## Calculated density of states near the Fermi level and Fermi velocity for crystals that contain gold

Below you find the density of states near the Fermi level and Fermi velocity for 10 crystals that contain gold. The numbers are calculated values. We used PW91 in FLEUR. Before these calculations, the structures had been relaxed with PBE. Unlike the other columns, the mean atomic mass depends only on the formula.

\begin{tabular}{lrrrr}
\hline
crystal & structure & DOS within 0.2 eV of the Fermi level (states/eV per atom) & mean atomic mass (u) & mean Fermi velocity (×10⁵ m/s) \\
\hline
CaInAu2 & Heusler & 0.381 & 137 & 9.36 \\
CuAuO2 & R-3m & 0.501 & 73 & 3.23 \\
Ag2AuSn & Heusler & 0.300 & 133 & 10.72 \\
AgAu & R-3m & 0.291 & 152 & 13.16 \\
AgAuSn2 & P-3m1 & 0.378 & 136 & 10.19 \\
ZnAu & NiAs type & 0.255 & 131 & 10.79 \\
AuRhSn2 & P-3m1 & 0.474 & 134 & 7.75 \\
AlAuTe2 & R-3m & 0.457 & 120 & 7.17 \\
Ag3Au & Cu3Au type & 0.276 & 130 & 10.46 \\
NiAgAuPd & Cm & 0.990 & 117 & 2.75 \\
\hline
\end{tabular}

Of all crystals here, NiAgAuPd has the highest density of states near the Fermi level: 0.990 states/eV per atom. ZnAu has the lowest density of states near the Fermi level: 0.255 states/eV per atom. The density of states near the Fermi level and the Fermi velocity mostly move in opposite directions here. Where the density of states near the Fermi level is higher, the Fermi velocity is usually lower. The tendency does not always hold. For Ag2AuSn the density of states near the Fermi level is 0.300 states/eV per atom, for Ag3Au it is 0.276 states/eV per atom. The Fermi velocity of Ag2AuSn is 10.72 ×10⁵ m/s, which is higher than the 10.46 ×10⁵ m/s of Ag3Au.